For 10 crystals that contain lanthanum, the table gives the density and density of states near the Fermi level as obtained from WC calculations carried out with SIESTA. The column with the mean atomic mass is taken from the formula of each crystal rather than computed.

\begin{tabular}{lrrr}
\hline
crystal & density (g/cm³) & mean atomic mass (u) & DOS within 0.2 eV of the Fermi level (states/eV per atom) \\
\hline
Li2La (cubic Laves) & 3.350 & 50.9 & 1.4 \\
Ca2LaPC (P4mm) & 3.535 & 52.4 & 0.1 \\
KLaSn2S6 (P4/mmm) & 4.002 & 60.8 & 0.2 \\
CsLaSn2S6 (P4/mmm) & 4.575 & 70.2 & 0.2 \\
La3TiO6 (P-62m) & 4.620 & 56.1 & 0.4 \\
LaTiO3 (cubic perovskite) & 6.485 & 47.0 & 0.4 \\
La2Sb (I4/mmm) & 6.906 & 133.2 & 1.4 \\
LaGa3Cu (I4mm) & 7.279 & 82.3 & 0.3 \\
LaCu2 (P6/mmm) & 7.380 & 88.7 & 0.6 \\
LaAu (Cmcm) & 10.612 & 167.9 & 0.7 \\
\hline
\end{tabular}

If the crystals are compared in pairs, the one with the higher mean atomic mass mostly has the higher density too. The trend does not hold for KLaSn2S6 and LaTiO3. With 60.8 u, KLaSn2S6 has the higher mean atomic mass (against 47.0 u for LaTiO3), but its density is lower: 4.002 g/cm³ against 6.485 g/cm³. We find KLaSn2S6 to be less dense than LaTiO3 even though its atoms are heavier. Each atom of KLaSn2S6 occupies more room (25.218 Å³ against 12.024 Å³), and since density is the mean atomic mass over the volume per atom, this is enough to explain the result. The density ranges from 3.350 g/cm³ for Li2La to 10.612 g/cm³ for LaAu.